# Calculated volume per atom, transverse speed of sound, longitudinal speed of sound and lattice parameter c for crystals of the NiAs type that contain tellurium

This table holds volume per atom, transverse speed of sound, longitudinal speed of sound and lattice parameter c for 7 crystals of the NiAs type that contain tellurium, each obtained from PET-OMAD-S calculations run in UPET.

| crystal | volume per atom (Å³) | transverse speed of sound (km/s) | longitudinal speed of sound (km/s) | c (Å) |
|---|---|---|---|---|
| NiTe | 17.91 | 2.052 | 4.251 | 5.1905 |
| RhTe | 19.69 | 1.944 | 4.345 | 5.6022 |
| HgTe | 27.54 | 0.729 | 2.442 | 7.4219 |
| PdTe | 21.14 | 1.617 | 3.917 | 5.6025 |
| GeTe | 26.16 | 2.061 | 3.655 | 7.1159 |
| SnTe | 31.59 | 1.361 | 2.882 | 7.6575 |
| ScTe | 24.54 | 2.112 | 4.101 | 6.9466 |

The lattice parameter c is largest for SnTe at 7.6575 Å and smallest for NiTe at 5.1905 Å. Ranking by lattice parameter c reproduces the ranking by volume per atom exactly.